# Calculated band gap, electron affinity and ionisation energy for films that contain phosphorus

For 6 films that contain phosphorus I calculated the band gap, electron affinity and ionisation energy with PBEsol+D3(BJ), using PySCF, and collected the results in the table below. The crystal structures were relaxed beforehand with PBEsol, not with the method used for these values.

| crystal | crystal structure | film | band gap (eV) | electron affinity (eV) | ionisation energy (eV) |
|---|---|---|---|---|---|
| InP(110) | zinc blende | 12.5 Å | 1.08 | 4.119 | 5.20 |
| Al2In3As2P3(11-20) | R3m | 8.2 Å | 1.24 | 4.167 | 5.41 |
| Al2AsP(11-20) | R3m | 9.9 Å | 0.75 | 4.669 | 5.42 |
| AlGa2P3(100) | I-4m2 | 5.8 Å | 0.33 | 5.185 | 5.51 |
| Al3In2P5(11-20) | R3m | 8.0 Å | 1.29 | 4.293 | 5.58 |
| AlP(110) | zinc blende | 5.8 Å | 0.28 | 5.480 | 5.76 |

Of all the entries, AlP(110) has the smallest band gap (0.28 eV), while Al3In2P5(11-20) has the largest (1.29 eV). On the whole, band gap and electron affinity move in opposite directions here. Where the band gap is larger, the electron affinity is usually smaller. For Al3In2P5(11-20) and InP(110), the band gap is 1.29 eV and 1.08 eV, and the electron affinity is 4.293 eV and 4.119 eV. Here the crystal with the larger band gap has the larger electron affinity, against the tendency.